## Change in volume per atom and distance to the site's neighbours for a set of point defects in crystals that contain selenium

The table below lists the change in volume per atom and distance to the site's neighbours of 13 point defects in crystals that contain selenium. I calculated all values with PBEsol in Quantum ESPRESSO.

| crystal | crystal structure | defect | change in volume (%) | mean distance to neighbours (Å) |
|---|---|---|---|---|
| HgCdSe2 | P-4m2 | 25% Bi | 6.5 | 2.82 |
| CsMo3Se3 | P6_3/m | Te-doped, cell of 28 atoms | 1.5 | 2.83 |
| Zn3CdTe2Se2 | Pm | Cl-doped, cell of 32 atoms | 1.4 | 2.69 |
| CdHgSeS | P3m1 | Te-doped, cell of 36 atoms | 1.1 | 2.78 |
| Ca4Te3Se | Pm-3m | Sr-doped, cell of 32 atoms | 1.0 | 3.17 |
| CdHgTeSe | Pmm2 | 12.5% Br | 0.8 | 2.98 |
| Zn5SeS4 | R3m | 25% P | 0.0 | 2.35 |
| ZrTiSeC | R3m | P-doped, cell of 28 atoms | -0.9 | 2.63 |
| Cd2HgTe2Se | P3m1 | Ag-doped, cell of 24 atoms | -1.2 | 2.68 |
| Pb4SeS3 | P4/mmm | N-doped, cell of 32 atoms | -1.8 | 2.73 |
| NaInSe2 | R-3m | 25% Ti | -2.4 | 2.62 |
| Cd3Hg2Te3Se2 | R3m | 16.7% P | -3.5 | 2.55 |
| Zn3SeS2 | P3m1 | 25% N | -4.6 | 2.28 |

The largest change in volume per atom in the table belongs to HgCdSe2 with 25% Bi (6.5 %), the smallest to Zn3SeS2 with 25% N (-4.6 %). A larger change in volume per atom tends to come with a larger distance to the site's neighbours here, although the pattern is not strict. There are exceptions, such as HgCdSe2 with 25% Bi and Sr-doped Ca4Te3Se: HgCdSe2 with 25% Bi has the larger change in volume per atom (6.5 % against 1.0 %), yet its distance to the site's neighbours is smaller (2.82 Å against 3.17 Å).